### Outward shift of the neighbours and defect formation energy of point defects in crystals that contain zinc

This table holds calculated outward shift of the neighbours and defect formation energy for 11 point defects in crystals that contain zinc. The calculations used PET-MAD-S 1.6 and were run in UPET.

```
crystal     crystal structure                                                                      defect  mean outward shift of neighbours (Å)  defect formation energy (eV)
KLaZnH6                  P3m1                                                La vacancy, cell of 53 atoms                                  0.26                          5.10
Zn2CdSeS2               I-4m2                                                Cd vacancy, cell of 29 atoms                                 -0.15                          3.93
Zn2CdS3                  P3m1                                   S vacancy (site 6 of 6), cell of 35 atoms                                 -0.08                          3.71
Zn3Cd2S5                  R3m                                   S vacancy (site 1 of 5), cell of 29 atoms                                 -0.32                          2.51
LiZn2Au               Heusler                                         Au-on-Li antisite, cell of 32 atoms                                  0.00                          0.60
Cu2ZnSnSe4                I-4                                  Cu vacancy (site 2 of 2), cell of 31 atoms                                 -0.07                          0.35
Sc2ZnAl               Heusler                                         Zn-on-Al antisite, cell of 32 atoms                                 -0.03                          0.15
ZnCdHg2Te4                I-4                                         Cd-on-Zn antisite, cell of 32 atoms                                  0.15                          0.08
ZnPt5P                 P4/mmm                          Zn-on-Pt antisite (12-fold site), cell of 28 atoms                                 -0.02                         -0.23
ZnAgPt2                  Pmmm  Zn-on-Pt antisite, +1% biaxial strain in the (100) plane, cell of 32 atoms                                 -0.03                         -0.42
MgZnO2                   P3m1                           Mg-on-Zn antisite (site 1 of 2), cell of 32 atoms                                 -0.01                         -2.42
```

The outward shift of the neighbours ranges from -0.32 Å for the S vacancy in Zn3Cd2S5 to 0.26 Å for the La vacancy in KLaZnH6. No clear link between the outward shift of the neighbours and the defect formation energy is seen here. The mean outward shift of the neighbours is -0.18 Å for crystals that contain sulfur, of which there are 3. For the rest it is 0.03 Å. The defects are neutral. Their energies are for atoms exchanged with the pure elements.